Density and volume per atom of crystals that contain ruthenium

The table below lists the density and volume per atom of 12 crystals that contain ruthenium, all calculated with LDA in the unnamed code. LDA usually gives volumes slightly smaller than measured, so the densities come out slightly too high.

| crystal | density (g/cm³) | volume per atom (Å³) |
|---|---|---|
| VRu (CsCl type) | 9.85 | 12.81 |
| AlRu (CsCl type) | 8.25 | 12.89 |
| Al2Ru (I4/mmm) | 6.41 | 13.38 |
| TaRu (CsCl type) | 15.45 | 15.16 |
| TaRu (P4/mmm) | 15.41 | 15.19 |
| NbRu (CsCl type) | 10.58 | 15.22 |
| RuAs (rock salt) | 9.50 | 15.38 |
| YRu2Si2 (I4/mmm) | 7.24 | 15.93 |
| Ta3Ru (Fm-3m) | 16.75 | 15.96 |
| RuBi (rock salt) | 12.90 | 19.96 |
| BaRu2As2 (I4/mmm) | 8.05 | 20.19 |
| LaRuSi (P4/nmm) | 7.32 | 20.27 |

Of all the crystals in the table, Ta3Ru has the highest density (16.75 g/cm³) and Al2Ru the lowest (6.41 g/cm³). For these crystals, the density does not follow the volume per atom in any obvious way.

To get the density, we divide the mean atomic mass (in u) by the volume per atom (in Å³) and multiply by 1.6605 to convert to g/cm³. We can follow a single element down its group in VRu 9.85 g/cm³, NbRu 10.58 g/cm³, TaRu (CsCl type) 15.45 g/cm³. The density increases at each step.